For 8 films that contain nitrogen, I calculated the minimum direct gap, electron affinity and mean nearest-neighbour distance with PBEsol in the unnamed plane-wave code, and the results are in the table below.

| crystal | crystal structure | film | minimum direct gap (eV) | electron affinity (eV) | mean nearest-neighbour distance (Å) |
|---|---|---|---|---|---|
| Ba3ZnN2O(110) | P4/mmm | 14.4 Å | 0.284 | 2.15 | 2.251 |
| Ga4Sb2AsN(11-20) | – | 8 Å, N at the surface | 0.287 | 4.35 | 2.229 |
| Li5NCl2(11-20) | R-3m | 9.0 Å | 1.668 | 1.89 | 2.111 |
| Ga2PN(11-20) | P3m1 | 5.3 Å | 1.269 | 4.41 | 2.003 |
| MgZn2N2(11-20) | P-3m1 | 9.9 Å | 0.445 | 3.99 | 1.929 |
| AlGa2N3(100) | Imm2 | 9.5 Å | 2.072 | 3.87 | 1.871 |
| AlIn2BN4(100) | I-4 | 11.4 Å | 0.474 | 4.71 | 1.712 |
| Hf2CN4(10-11) | P-3m1 | 11.3 Å | 2.794 | 2.91 | 1.710 |

Broadly speaking, a crystal with a larger minimum direct gap has a smaller mean nearest-neighbour distance, but the pattern is not strict. Li5NCl2(11-20) and MgZn2N2(11-20) go the other way. The minimum direct gap is 1.668 eV for Li5NCl2(11-20) and 0.445 eV for MgZn2N2(11-20), so larger for Li5NCl2(11-20), but the mean nearest-neighbour distance of Li5NCl2(11-20) is larger, 2.111 Å against 1.929 Å. In terms of mean nearest-neighbour distance, the range runs from 1.710 Å for Hf2CN4(10-11) up to 2.251 Å for Ba3ZnN2O(110).